Below are 8 films that contain germanium. Their electron affinity, ionisation energy and minimum direct gap were calculated using RPBE as implemented in SIESTA 5.4.2. All structures were relaxed with PBE before these calculations.

```
crystal	crystal structure	film	electron affinity (eV)	ionisation energy (eV)	minimum direct gap (eV)
Ge5C(100)	Imm2	3.8 Å	3.843	4.591	0.9
GeSn(110)	zinc blende	8.8 Å, H-capped	3.735	4.451	0.7
LiGeBO4(100)	I-4	9.1 Å	3.600	6.955	3.4
SiGeN2O(010)	Cm	6.0 Å	4.477	6.263	1.8
Si3Ge2Sn(11-20)	P3m1	6.1 Å, H-capped	3.092	4.698	1.6
GeSnN2(010)	Ima2	11.7 Å	3.580	4.204	1.1
SiGe(11-20)	P3m1	6.0 Å, H-capped	3.019	4.691	1.7
Ge2N2O(010)	Cmc2_1	11.7 Å	4.696	6.413	1.7
```

- Crystals with a larger minimum direct gap tend to have a higher ionisation energy as well.
- Not every pair fits. SiGeN2O(010) has a minimum direct gap of 1.8 eV and Ge2N2O(010) one of 1.7 eV, yet the ionisation energy of SiGeN2O(010) (6.263 eV) is lower than that of Ge2N2O(010) (6.413 eV).
- The mean ionisation energy is 6.544 eV for the 3 crystals that contain oxygen and 4.527 eV for the others.
- LiGeBO4(100) has the highest ionisation energy in the table (6.955 eV), and GeSnN2(010) the lowest ionisation energy (4.204 eV).